Calculations with HSE06@PBE in GPAW give the band gaps of the 8 crystals that contain indium shown in the table. The crystal structures were relaxed beforehand with r2SCAN+D3(BJ). The mean atomic mass follows from the formula alone and is not computed.

```
crystal       structure  band gap (eV)  mean atomic mass (u)
Ga2In2Te2SeS         Cm           0.83                 91.91
GaIn2Se3             P1           1.21                 89.38
In4TeSe2S          P3m1           0.84                 97.11
In2Se3             Pnma           1.61                 93.31
GaIn3Te4           P3m1           0.71                115.57
GaIn3Se4             Pm           1.06                 91.26
GaInSe2           P-6m2           1.26                 85.62
GaInS2              R3m           1.83                 62.17
```

At one end of the band gap range stands GaInS2 with 1.83 eV. At the other end stands GaIn3Te4 with 0.71 eV. As a rule, though not without exception, a crystal with a higher mean atomic mass has a smaller band gap. The trend does not hold for every pair. In2Se3 has the higher mean atomic mass (93.31 u against 89.38 u), yet its band gap is larger than that of GaIn2Se3 (1.61 eV against 1.21 eV). Averaged over the 3 crystals that contain tellurium, the band gap is 0.79 eV, compared with 1.39 eV for the remaining crystals.